# Calculated density, longitudinal speed of sound and Debye temperature for crystals of space group P6/mmm

Here we list density, longitudinal speed of sound and Debye temperature for 19 crystals of space group P6/mmm. The calculations used PBEsol and were run in the unnamed plane-wave code.

```
crystal,density (g/cm³),longitudinal speed of sound (km/s),elastic Debye temperature (K)
MgCu2,6.042,4.97,361
ThV2H2,9.077,4.34,281
Sc,3.182,5.44,348
Ni3Sn2Sb,8.783,4.79,326
LiPt5,15.761,4.29,287
GaIr3Ge2,13.037,4.89,330
WO3,6.428,7.30,572
ThLaRu6B4,10.650,5.97,441
TiB2,4.595,11.67,1230
Ni3AuSn2,10.324,4.48,298
CoSn,8.997,5.31,390
ThRu3Si2,10.174,5.78,405
LaPd5,10.355,4.63,292
HfNbB4,9.267,8.05,789
LaAg2,8.411,3.21,180
BaLi5,1.694,3.31,182
LaPd2Si3,7.139,5.07,301
YIr5,17.150,4.91,335
CdRe3Ge2,12.776,4.95,332
```

The longitudinal speed of sound is highest for TiB2 and lowest for LaAg2. The values are 11.67 km/s and 3.21 km/s. As a rule of thumb, a higher longitudinal speed of sound comes with a higher Debye temperature in this table. Some crystals do not follow it.

One exception is LaPd2Si3. It has a higher longitudinal speed of sound than YIr5 (5.07 km/s against 4.91 km/s), but its Debye temperature is lower (301 K against 335 K). For the 3 crystals that contain boron, the longitudinal speed of sound averages 8.56 km/s. For the remaining crystals it averages 4.85 km/s.